# Maximum shift of a host atom and gap between filled and empty levels of selenium vacancies

We calculated the maximum shift of a host atom and gap between filled and empty levels of 12 selenium vacancies with PBEsol. The calculations used GPAW 26.7.0. The table gives the results.

\begin{tabular}{lrrrr}
\hline
crystal & crystal structure & defect & max. shift of a host atom (Å) & gap between filled and empty levels (eV) \\
\hline
TiSe2 & – & Se vacancy, sheet, cell of 35 atoms & 0.4 & 0.0 \\
Se & P3\_221 & Se vacancy, cell of 26 atoms & 0.3 & 0.0 \\
Mn2TeSe & R-3m & Se vacancy, cell of 27 atoms & 0.7 & 0.0 \\
PdSeS & P2\_1/c & Se vacancy, cell of 23 atoms & 0.6 & 0.0 \\
SrSe & I4/mmm & Se vacancy, +3\% biaxial strain in the (001) plane, cell of 31 atoms & 0.0 & 0.2 \\
BiSb3Te2Se4 & – & Se vacancy (site 2 of 4), sheet, cell of 19 atoms & 0.1 & 0.3 \\
ZnHgTeSe & P2 & Se vacancy (3-fold site), cell of 23 atoms & 1.2 & 0.4 \\
Sn3Se2S4 & – & Se vacancy, sheet, cell of 26 atoms & 0.6 & 0.7 \\
Al2GaInSe6 & Pm & Se vacancy (site 5 of 6), cell of 29 atoms & 0.8 & 0.7 \\
MoSe2 & – & Se vacancy, sheet, cell of 35 atoms & 0.1 & 1.1 \\
Zn7Te3Se2S2 & Cm & Se vacancy (site 2 of 2), cell of 27 atoms & 0.8 & 1.2 \\
CdSe & zinc blende & Se vacancy, cell of 31 atoms & 0.5 & 1.4 \\
\hline
\end{tabular}

The maximum shift of a host atom is largest for the Se vacancy in ZnHgTeSe, at 1.2 Å, and smallest for the Se vacancy in SrSe, at 0.0 Å. No clear trend connects the gap between filled and empty levels with the maximum shift of a host atom in this set.